## Effective electron mass and minimum direct gap of crystals that contain oxygen

Here we have 9 crystals that contain oxygen, and the table gives their effective electron mass and minimum direct gap as we calculate them with r2SCAN in VASP. The structures we start from come out of an earlier relaxation with PBE, not with the method used here. One column is not a calculated result: the mean atomic mass, which we read off the formula.

<table>
<tr><th>crystal</th><th>structure</th><th>mean atomic mass (u)</th><th>electron mass (mₑ)</th><th>minimum direct gap (eV)</th></tr>
<tr><td>Mg2Al2O5</td><td>P-1</td><td>20</td><td>0.41</td><td>4.0</td></tr>
<tr><td>TiSiO4</td><td>P-42_1m</td><td>23</td><td>2.27</td><td>2.0</td></tr>
<tr><td>TiO2</td><td>I4_1/amd</td><td>27</td><td>0.64</td><td>2.8</td></tr>
<tr><td>RbAlO2</td><td>Pna2_1</td><td>36</td><td>0.39</td><td>4.4</td></tr>
<tr><td>Na2TaNbO6</td><td>R3</td><td>42</td><td>0.75</td><td>3.1</td></tr>
<tr><td>HfGe3O8</td><td>Immm</td><td>44</td><td>0.27</td><td>1.9</td></tr>
<tr><td>SnO2</td><td>Cc</td><td>50</td><td>0.49</td><td>2.6</td></tr>
<tr><td>Ba2SrZr3O9</td><td>Amm2</td><td>52</td><td>0.54</td><td>4.0</td></tr>
<tr><td>Hf2GeO6</td><td>Immm</td><td>58</td><td>0.57</td><td>1.5</td></tr>
</table>

The effective electron mass runs from 0.27 mₑ for HfGe3O8 up to 2.27 mₑ for TiSiO4. Effective electron mass goes up and down with no clear relation to minimum direct gap in these crystals.